Below are the mean nearest-neighbour distance, layer spacing and interlayer binding energy of 14 sheets that contain tellurium, all computed with rev-vdW-DF2 using VASP 6.6.1.

```
crystal                              form  mean nearest-neighbour distance (Å)  layer spacing (Å)  binding energy of the two layers (J/m²)
SnBiSbTe4         turned 180°, Te over Sb                                3.096             14.159                                   0.3284
Bi2Te2Se             parallel, Te over Se                                3.034             11.155                                   0.1802
GeBi2Te4             parallel, Te over Te                                3.031             15.217                                   0.1882
GeBiSbTe4            parallel, Te over Ge                                3.004             14.352                                   0.3087
GeBi2Te3Se           parallel, Te over Se                                3.000             13.857                                   0.3437
HgPbTe2           turned 180°, Te over Te                                2.911              9.344                                   0.1548
WTe2        turned 180°, Te over a hollow                                2.735              7.277                                   0.3068
MoTe2                parallel, Te over Te                                2.729              7.804                                   0.2200
VTe2                 parallel, Te over Te                                2.707              7.561                                   0.2334
PtTe              turned 180°, Te over Pt                                2.620              7.044                                   0.5390
MoTeSe      turned 180°, Te over a hollow                                2.610              6.881                                   0.3296
Cr2TeSe2          turned 180°, Te over Se                                2.579              9.923                                   0.2341
WTeS                  parallel, S over Te                                2.533              7.245                                   0.2442
CoTe2                parallel, Te over Te                                2.533              6.011                                   0.4398
```

Of all entries, GeBi2Te4 has the largest layer spacing (15.217 Å) and CoTe2 the smallest layer spacing (6.011 Å). Crystals with a larger layer spacing mostly have a larger mean nearest-neighbour distance as well. Cr2TeSe2 goes against this: its layer spacing is larger than that of WTe2 (9.923 Å against 7.277 Å), yet its mean nearest-neighbour distance is smaller (2.579 Å against 2.735 Å). Averaged over the 5 crystals that contain bismuth, the layer spacing is 13.748 Å. For the others it is 7.677 Å.